Films that contain lithium: calculated ionisation energy and minimum direct gap

Calculated values of the ionisation energy and minimum direct gap are reported for 10 films that contain lithium. GPAW 26.7.0 was used throughout, with PBE as the method. The crystal structures had been relaxed beforehand with PBEsol.

| crystal | crystal structure | film | ionisation energy (eV) | minimum direct gap (eV) |
|---|---|---|---|---|
| LiBeBO3(010) | P-1 | 11.9 Å | 5.67 | 4.784 |
| LiI(001) | – | 15 Å, Li at the surface | 5.86 | 4.450 |
| Li4PC2N3(110) | Amm2 | 8.0 Å | 4.89 | 3.051 |
| Li2AgCl3(010) | Immm | 10.5 Å | 5.63 | 3.031 |
| LiScS2(11-20) | P-6m2 | 4.3 Å | 5.54 | 2.177 |
| Li3Cu2I5(001) | – | 15 Å, Cu at the surface | 4.30 | 1.389 |
| BaLiGaP2(100) | I-4m2 | 4.0 Å | 3.54 | 0.963 |
| Li3Sb(110) | Fm-3m | 11.5 Å | 3.95 | 0.879 |
| LiScTe2(11-20) | R3m | 9.2 Å | 4.66 | 0.826 |
| LiZnSnAs2(11-20) | – | 8 Å, Zn at the surface | 4.54 | 0.377 |

A larger minimum direct gap is generally accompanied by a higher ionisation energy, although the trend is not strict. This tendency does not hold for BaLiGaP2(100) and LiZnSnAs2(11-20). Although BaLiGaP2(100) has the larger minimum direct gap of the two (0.963 eV against 0.377 eV), its ionisation energy, 3.54 eV, is lower than that of LiZnSnAs2(11-20), 4.54 eV. The smallest minimum direct gap is obtained for LiZnSnAs2(11-20), with 0.377 eV, and the largest for LiBeBO3(010), with 4.784 eV.